All 9 crystals that contain tellurium in the table were run with PBEsol in VASP, and the columns give formation energy and mean nearest-neighbour distance.

<table>
<tr><th>crystal</th><th>structure</th><th>formation energy (eV/atom)</th><th>mean nearest-neighbour distance (Å)</th></tr>
<tr><td>K3NaTeSeO6</td><td>P3</td><td>-1.53</td><td>2.0819</td></tr>
<tr><td>Li2GeTe3</td><td>Imm2</td><td>-0.46</td><td>2.6138</td></tr>
<tr><td>Co3Sn2Te2</td><td>R-3m</td><td>-0.02</td><td>2.5286</td></tr>
<tr><td>ZnSnTeSe</td><td>Pm</td><td>-0.30</td><td>2.5572</td></tr>
<tr><td>Hg5Te2Se2S</td><td>R3m</td><td>-0.15</td><td>2.6718</td></tr>
<tr><td>GaBiTe2H2</td><td>Pmm2</td><td>0.16</td><td>2.2189</td></tr>
<tr><td>CdPbTe2</td><td>C2/m</td><td>-0.31</td><td>3.0725</td></tr>
<tr><td>MnZnCdTe3</td><td>Imm2</td><td>-0.22</td><td>2.6871</td></tr>
<tr><td>Zn3Cd3Te5S</td><td>Cm</td><td>-0.41</td><td>2.5926</td></tr>
</table>

GaBiTe2H2 has the highest formation energy here (0.16 eV/atom), and K3NaTeSeO6 the lowest (-1.53 eV/atom). No clear trend links mean nearest-neighbour distance to formation energy in this set.